The table lists the densities of states near the Fermi level of 8 crystals that contain zirconium, calculated with rSCAN in VASP. These calculations start from structures that had already been relaxed with PBE. Unlike the other columns, the mean atomic mass is fixed by the formula and was not calculated.

```
crystal              mean atomic mass (u)  DOS within 0.2 eV of the Fermi level (states/eV per atom)
ZrWN2 (P4/mmm)                      75.77                                                      0.547
ZrHf2Ti2N5 (I4/mmm)                 61.40                                                      0.369
ZrNbO4 (P-4m2)                      41.35                                                      0.645
Zr3NbC4 (R-3m)                      51.83                                                      0.249
ZrTi3Si4 (Pm)                       43.40                                                      0.285
ZrTiSi4 (F222)                      41.91                                                      0.334
ZrSn2 (Fddd)                       109.55                                                      0.345
ZrPbAsN (P3m1)                      96.84                                                      0.426
```

No clear trend links the mean atomic mass to the density of states near the Fermi level among these crystals. In terms of density of states near the Fermi level, ZrNbO4 comes top with 0.645 states/eV per atom and Zr3NbC4 bottom with 0.249 states/eV per atom.